### Volume per atom, elastic constant C11 and elastic constant C12 for crystals that contain gold

The table below gives calculated volume per atom, elastic constant C11 and elastic constant C12 for 16 crystals that contain gold, obtained with MACE-MPA-0 as implemented in MACE.

| crystal | structure | volume per atom (Å³) | C11 (GPa) | C12 (GPa) |
|---|---|---|---|---|
| GaAuO2 | R-3m | 12.64 | 180.6 | 80.3 |
| Mn6AuIr | P-6m2 | 12.76 | 172.5 | 14.9 |
| Ni3Au3Sn2 | P-6m2 | 16.59 | 101.0 | 101.7 |
| Y2AgAuO4 | P-6m2 | 17.17 | 158.4 | 62.6 |
| Cu3Au3Sn2 | R-3m | 17.34 | 130.4 | 95.7 |
| InCuAgAu | F-43m | 17.45 | 91.6 | 104.3 |
| CdAu2Pt2Ge | P-6m2 | 17.56 | 160.0 | 140.7 |
| MgAu2 | I4/mmm | 18.25 | 97.7 | 85.0 |
| Ag2Au3Pt4Sn3 | P-3m1 | 18.46 | 148.9 | 112.0 |
| AlGaAu | half-Heusler | 19.04 | 110.0 | 74.8 |
| Cd2AgAu | Heusler | 19.33 | 74.1 | 78.2 |
| InCo4AuSe8 | F-43m | 20.09 | 105.4 | 67.0 |
| GaAuS2 | R-3m | 20.78 | 94.1 | 43.3 |
| Al2Tl2CoAu | R-3m | 21.47 | 86.0 | 21.8 |
| GaIn3Au3Sb | R3m | 23.66 | 63.7 | 54.2 |
| ZnAu2Sn2Pb | R3m | 25.17 | 70.3 | 48.3 |

There is a broad tendency for a larger volume per atom to go with a lower elastic constant C11. CdAu2Pt2Ge and Ni3Au3Sn2 go against this tendency. The volume per atom of CdAu2Pt2Ge is larger (17.56 Å³ compared with 16.59 Å³), but its elastic constant C11, at 160.0 GPa, is higher than the 101.0 GPa of Ni3Au3Sn2. For Y2AgAuO4 and InCuAgAu, the volume per atom is much the same, 17.17 Å³ as against 17.45 Å³. The elastic constant C11 is not: 158.4 GPa for Y2AgAuO4 and 91.6 GPa for InCuAgAu.